Computed values of band gap and formation energy for crystals that contain sodium

Listed here are 8 crystals that contain sodium together with their band gap and formation energy, each value having been calculated at the SCAN level in VASP.

```
crystal          band gap (eV)  formation energy (eV/atom)
Na6SbAsO8 (P23)           3.21                      −1.797
Na2TeO3 (P-3)             3.55                      −1.649
NaRhO2 (R-3m)             1.92                      −1.465
KNa3O2 (Pn-3m)            1.98                      −1.280
KNa3Te2 (P-4m2)           2.54                      −1.070
NaBi (P4/mmm)             0.00                      −0.375
NaAs (P4/mmm)             0.00                      −0.335
NaP (P4/mmm)              0.00                      −0.144
```

The 4 crystals that contain oxygen have a mean band gap of 2.67 eV, compared with 0.64 eV for the others. As a rule, those crystals whose band gap is larger have a formation energy that is lower. An exception is KNa3Te2 compared with NaRhO2. Its band gap is larger: 2.54 eV versus 1.92 eV. Its formation energy is higher: −1.070 eV/atom versus −1.465 eV/atom.